Listed here are 9 crystals that contain silicon together with their band gap, formation energy, effective electron mass and volume per atom, as calculated in SIESTA 5.4.2 at the PBEsol+D3(BJ) level.

| crystal | structure | band gap (eV) | formation energy (eV/atom) | electron mass (mₑ) | volume per atom (Å³) |
|---|---|---|---|---|---|
| CaSi6N8 | Imm2 | 2.9 | -1.42 | 1.323 | 11.480 |
| SiSn5N8 | Pm | 0.4 | -0.15 | 0.168 | 14.909 |
| Si2GeSnO8 | Pm | 2.0 | -2.16 | 0.325 | 9.314 |
| Si5SnN8 | Pm | 2.9 | -1.12 | 0.635 | 11.152 |
| SiGe2PbN4O2 | P1 | 1.5 | -0.65 | 0.444 | 13.940 |
| Si3Sn3N8 | Pm | 1.3 | -0.59 | 0.305 | 13.060 |
| SiGeSn2O8 | Pmmm | 0.6 | -1.83 | 0.194 | 10.625 |
| SnSiO4 | Pmn2_1 | 1.7 | -2.12 | 0.290 | 9.994 |
| In2SiGeO7 | Cm | 2.3 | -2.06 | 0.293 | 12.279 |

The volume per atom is largest for SiSn5N8, at 14.909 Å³, and smallest for Si2GeSnO8, at 9.314 Å³. Where the formation energy is higher, the volume per atom is usually larger too, although the relation is not strict. The tendency does not hold for Si5SnN8 and In2SiGeO7. Although Si5SnN8 has a higher formation energy (-1.12 eV/atom, against -2.06 eV/atom for In2SiGeO7), its volume per atom of 11.152 Å³ is smaller than the 12.279 Å³ of In2SiGeO7. The 5 crystals that contain nitrogen have a mean volume per atom of 12.908 Å³. For the remainder the mean is 10.553 Å³. Calculations of this kind do not show whether all of these crystals can be made, and some exist only on paper.